**Longitudinal speed of sound and Young's modulus of crystals that contain magnesium**

Below are longitudinal speed of sound and Young's modulus of 15 crystals that contain magnesium. We calculated them with MACE at the MACE-MPA-0 level.

```json
[
  {"crystal": "Mg3ZnO4", "structure": "Cmmm", "longitudinal speed of sound (km/s)": 8.10, "Young's modulus (GPa)": 238.61},
  {"crystal": "MgO", "structure": "zinc blende", "longitudinal speed of sound (km/s)": 8.14, "Young's modulus (GPa)": 133.56},
  {"crystal": "LaMg2TaO6", "structure": "C2/m", "longitudinal speed of sound (km/s)": 5.81, "Young's modulus (GPa)": 123.42},
  {"crystal": "Mg3Zn2Se5", "structure": "Immm", "longitudinal speed of sound (km/s)": 4.80, "Young's modulus (GPa)": 91.14},
  {"crystal": "LiMgP", "structure": "Pnma", "longitudinal speed of sound (km/s)": 6.89, "Young's modulus (GPa)": 83.42},
  {"crystal": "BaMg2As2", "structure": "P-3m1", "longitudinal speed of sound (km/s)": 4.79, "Young's modulus (GPa)": 78.67},
  {"crystal": "Mg7Ta", "structure": "Fm-3m", "longitudinal speed of sound (km/s)": 4.92, "Young's modulus (GPa)": 63.39},
  {"crystal": "MgCd4O5", "structure": "R3m", "longitudinal speed of sound (km/s)": 4.56, "Young's modulus (GPa)": 57.83},
  {"crystal": "Mg2Zn2CdS5", "structure": "R3m", "longitudinal speed of sound (km/s)": 5.14, "Young's modulus (GPa)": 57.78},
  {"crystal": "Mg2GeH2O5", "structure": "Imm2", "longitudinal speed of sound (km/s)": 5.78, "Young's modulus (GPa)": 57.58},
  {"crystal": "MgSnS3", "structure": "Cm", "longitudinal speed of sound (km/s)": 4.68, "Young's modulus (GPa)": 54.87},
  {"crystal": "Mg3Cd3SeS5", "structure": "P31m", "longitudinal speed of sound (km/s)": 4.38, "Young's modulus (GPa)": 39.62},
  {"crystal": "MgFeTe2", "structure": "P-4m2", "longitudinal speed of sound (km/s)": 3.70, "Young's modulus (GPa)": 38.40},
  {"crystal": "MgCd4Te5", "structure": "Imm2", "longitudinal speed of sound (km/s)": 3.10, "Young's modulus (GPa)": 31.82},
  {"crystal": "Ca2MgS3", "structure": "Cc", "longitudinal speed of sound (km/s)": 5.38, "Young's modulus (GPa)": 28.78}
]
```

The highest longitudinal speed of sound in the table belongs to MgO, at 8.14 km/s. The lowest belongs to MgCd4Te5, at 3.10 km/s. Crystals with a higher Young's modulus mostly have a higher longitudinal speed of sound as well. Compare MgCd4O5 (Young's modulus 57.83 GPa, longitudinal speed of sound 4.56 km/s) with Ca2MgS3 (Young's modulus 28.78 GPa, longitudinal speed of sound 5.38 km/s). Here the crystal with the higher Young's modulus has the lower longitudinal speed of sound. Averaged over the 5 crystals that contain oxygen, the longitudinal speed of sound is 6.48 km/s. For the rest it is 4.78 km/s. Whether each of these crystals can be made is an open question here. These calculations do not answer it. Some have never been made.